## Crystals that contain yttrium compared by volume per atom and density

For 12 crystals that contain yttrium, the volume per atom and density were calculated with PET-MAD-S 1.6, using UPET. The results are collected in the table that follows. No calculation was needed for the mean atomic mass, which is fixed by the composition of each crystal.

```
crystal,volume per atom (Å³),mean atomic mass (u),density (g/cm³)
YAl3B2N6 (P3m1),10.1,23.0,3.789
YAl3N4 (P3m1),12.2,28.2,3.846
YScAl2N4 (Pmm2),10.7,30.5,4.710
YSc4GaN6 (P4mm),11.7,35.2,4.980
YAl2InN4 (R3m),10.9,39.2,5.981
Y3BePS4 (P-43m),22.7,48.3,3.534
YCuS2 (I-42d),23.1,54.1,3.898
YIrC2 (Amm2),13.4,76.3,9.425
YRh2 (cubic Laves),17.7,98.2,9.216
Y3Pd4 (R-3),20.7,98.9,7.938
YOs2Si2 (I4/mmm),16.6,105.1,10.484
YZrHf2 (Pmm2),24.6,134.3,9.056
```

The spread in volume per atom is bounded by YAl3B2N6, at 10.1 Å³, and YZrHf2, at 24.6 Å³. There is a general tendency for the volume per atom to be larger where the mean atomic mass is higher. One departure from the rule concerns YOs2Si2 and YCuS2. Although YOs2Si2 has the higher mean atomic mass (105.1 u, compared with 54.1 u), its volume per atom of 16.6 Å³ is smaller than the 23.1 Å³ of YCuS2. Those 5 crystals that contain nitrogen average 11.1 Å³ in volume per atom, while the remaining ones average 19.8 Å³.